Listed below are the c-axis product of resistivity and mean free path, mean nearest-neighbour distance and density of states near the Fermi level of 9 crystals of two elements. The numbers come from calculations with revPBE as the method and SIESTA 5.4.2 as the code.

| crystal | structure | c-axis product of resistivity and mean free path (×10⁻¹⁶ Ω m²) | mean nearest-neighbour distance (Å) | DOS within 0.2 eV of the Fermi level (states/eV per atom) |
|---|---|---|---|---|
| WC | WC type | 30.6 | 2.215 | 0.1 |
| MoC | WC type | 19.1 | 2.205 | 0.2 |
| LiAs | P4/mmm | 23.5 | 2.893 | 0.3 |
| Ca2N | R-3m | 304.8 | 2.444 | 0.3 |
| AlCu | R-3m | 10.3 | 2.635 | 0.3 |
| LiBi | P4/mmm | 15.2 | 3.230 | 0.3 |
| LiMg | P4/mmm | 10.2 | 3.002 | 0.4 |
| MoGe | WC type | 13.9 | 2.610 | 0.4 |
| NiMo | P4/mmm | 7.5 | 2.644 | 1.1 |

The largest c-axis product of resistivity and mean free path in this set belongs to Ca2N (304.8 ×10⁻¹⁶ Ω m²) and the smallest to NiMo (7.5 ×10⁻¹⁶ Ω m²). Crystals with a larger c-axis product of resistivity and mean free path tend to have a lower density of states near the Fermi level. Ca2N and MoC go against this tendency: Ca2N has the larger c-axis product of resistivity and mean free path (304.8 ×10⁻¹⁶ Ω m² against 19.1 ×10⁻¹⁶ Ω m²), yet its density of states near the Fermi level is higher, 0.3 states/eV per atom against 0.2 states/eV per atom.